## Table of calculated minimum direct gap and ionisation energy: films with (010) faces

This table gives calculated values, not measured ones: the minimum direct gap and ionisation energy of 11 films with (010) faces, obtained with PBE0@PBE in GPAW. Before these calculations, we relax all crystal structures with PBE.

| crystal | crystal structure | film | minimum direct gap (eV) | ionisation energy (eV) |
|---|---|---|---|---|
| HfO2(010) | P2_1/c | 7.8 Å | 4.134 | 5.39 |
| TaNbO5(010) | Cm | 9.6 Å | 4.880 | 7.80 |
| Ta2O5(010) | Pmmn | 6.6 Å | 5.381 | 7.24 |
| Mg2CdO3(010) | Immm | 6.7 Å | 3.961 | 6.63 |
| LiInSe2(010) | Pna2_1 | 8.6 Å | 3.415 | 7.06 |
| BaGa2As2(010) | P2_1/c | 10.1 Å | 1.948 | 4.68 |
| InAlN2(010) | Pmc2_1 | 17.4 Å | 2.792 | 6.34 |
| Ga5AsP4(010) | Cm | 7.9 Å | 2.838 | 6.03 |
| Si2N2O(010) | Cmc2_1 | 5.5 Å | 4.902 | 7.67 |
| Li2AgBr3(010) | C2/m | 18.0 Å | 4.557 | 7.19 |
| GaAlN2(010) | Cm | 6.3 Å | 4.206 | 7.15 |

Ranking the crystals by ionisation energy and by minimum direct gap gives broadly similar orders, with a higher ionisation energy usually meaning a larger minimum direct gap. Counter to this tendency, the minimum direct gap of TaNbO5(010) (4.880 eV) is smaller than that of Ta2O5(010) (5.381 eV), even though the ionisation energy of TaNbO5(010) is higher (7.80 eV vs 7.24 eV). Averaged over the 3 crystals that contain gallium, the ionisation energy is 5.95 eV, compared with 6.92 eV for the rest. Of all entries, TaNbO5(010) reaches the highest ionisation energy (7.80 eV), while BaGa2As2(010) shows the lowest (4.68 eV).